# Calculated density, mean nearest-neighbour distance and minimum direct gap of crystals that contain fluorine

We calculated the density, mean nearest-neighbour distance and minimum direct gap of 11 crystals that contain fluorine. The method was PBE+D3, and the runs were done in SIESTA. The mean atomic mass is given by the composition. The calculations do not produce it.

```
crystal            density (g/cm³)  mean nearest-neighbour distance (Å)  mean atomic mass (u)  minimum direct gap (eV)
CaMgF4 (Cmcm)                  2.9                                2.053                 23.40                      5.8
NaMgF3 (Pnma)                  2.9                                2.077                 20.86                      6.6
CaMgF4 (Cmc2_1)                3.0                                2.046                 23.40                      6.7
Sr2CaF6 (Immm)                 3.9                                2.419                 36.59                      7.0
CsLiZnF4 (P4/mmm)              4.1                                2.184                 40.17                      5.0
Mg3CdF8 (Pm-3m)                4.1                                2.209                 28.11                      4.8
MgZnF4 (I4_1/amd)              4.4                                2.164                 27.61                      4.6
CdSnF6 (R-3)                   4.8                                2.056                 43.14                      3.6
Ba3CdF8 (Pm-3m)                5.1                                2.517                 56.37                      4.8
LiAgF2 (R-3m)                  5.2                                2.048                 38.20                      3.0
CaHgF4 (Cmmm)                  5.2                                2.281                 52.78                      3.0
```

The minimum direct gap and the density tend to go opposite ways. A larger minimum direct gap usually comes with a lower density. There can be exceptions. Sr2CaF6 and CaMgF4 (Cmcm) break the pattern. The minimum direct gap of Sr2CaF6 is larger: 7.0 eV against 5.8 eV. But its density is higher: 3.9 g/cm³ against 2.9 g/cm³. Take the 5 crystals that contain magnesium as one group. Their density averages 3.5 g/cm³. Everything else averages 4.7 g/cm³.